**Results for films that contain oxygen: ionisation energy, minimum direct gap and electron affinity**

This table holds calculated ionisation energy, minimum direct gap and electron affinity for 11 films that contain oxygen. The calculations used r2SCAN+D3(BJ)-ATM and were run in the unnamed code.

```json
[
  {"crystal": "SnO2(110)", "crystal structure": "Pbcn", "film": "3.7 Å", "ionisation energy (eV)": 8.0, "minimum direct gap (eV)": 2.28, "electron affinity (eV)": 5.7},
  {"crystal": "SrCaTi2O6(100)", "crystal structure": "–", "film": "8 Å, O at the surface", "ionisation energy (eV)": 6.3, "minimum direct gap (eV)": 2.86, "electron affinity (eV)": 3.5},
  {"crystal": "SrHfO3(100)", "crystal structure": "Pnma", "film": "11.6 Å", "ionisation energy (eV)": 6.1, "minimum direct gap (eV)": 4.24, "electron affinity (eV)": 1.8},
  {"crystal": "TaAlO4(001)", "crystal structure": "C2/m", "film": "18.4 Å", "ionisation energy (eV)": 7.2, "minimum direct gap (eV)": 4.45, "electron affinity (eV)": 2.8},
  {"crystal": "LaBiO4(001)", "crystal structure": "C2/c", "film": "10.3 Å", "ionisation energy (eV)": 5.9, "minimum direct gap (eV)": 1.18, "electron affinity (eV)": 4.8},
  {"crystal": "Na2Nb2SO5(10-11)", "crystal structure": "–", "film": "9 Å, S at the surface", "ionisation energy (eV)": 6.7, "minimum direct gap (eV)": 3.26, "electron affinity (eV)": 3.5},
  {"crystal": "HfO2(101)", "crystal structure": "P4_2/nmc", "film": "14.6 Å", "ionisation energy (eV)": 7.1, "minimum direct gap (eV)": 4.93, "electron affinity (eV)": 2.3},
  {"crystal": "LaTaO4(010)", "crystal structure": "P2/c", "film": "11.3 Å", "ionisation energy (eV)": 7.0, "minimum direct gap (eV)": 4.48, "electron affinity (eV)": 2.6},
  {"crystal": "GeO2(110)", "crystal structure": "rutile", "film": "15.7 Å", "ionisation energy (eV)": 8.1, "minimum direct gap (eV)": 2.26, "electron affinity (eV)": 5.9},
  {"crystal": "ThGeO4(001)", "crystal structure": "I4_1/a", "film": "11.5 Å", "ionisation energy (eV)": 7.0, "minimum direct gap (eV)": 4.54, "electron affinity (eV)": 2.5},
  {"crystal": "Al2O3(100)", "crystal structure": "C2/m", "film": "11.6 Å", "ionisation energy (eV)": 7.2, "minimum direct gap (eV)": 5.47, "electron affinity (eV)": 1.9}
]
```

The minimum direct gap is largest for Al2O3(100) (5.47 eV) and smallest for LaBiO4(001) (1.18 eV). Crystals with a larger minimum direct gap mostly have a smaller electron affinity. ThGeO4(001) does not follow this: its minimum direct gap is larger than that of SrHfO3(100) (4.54 eV against 4.24 eV), yet its electron affinity is larger (2.5 eV against 1.8 eV).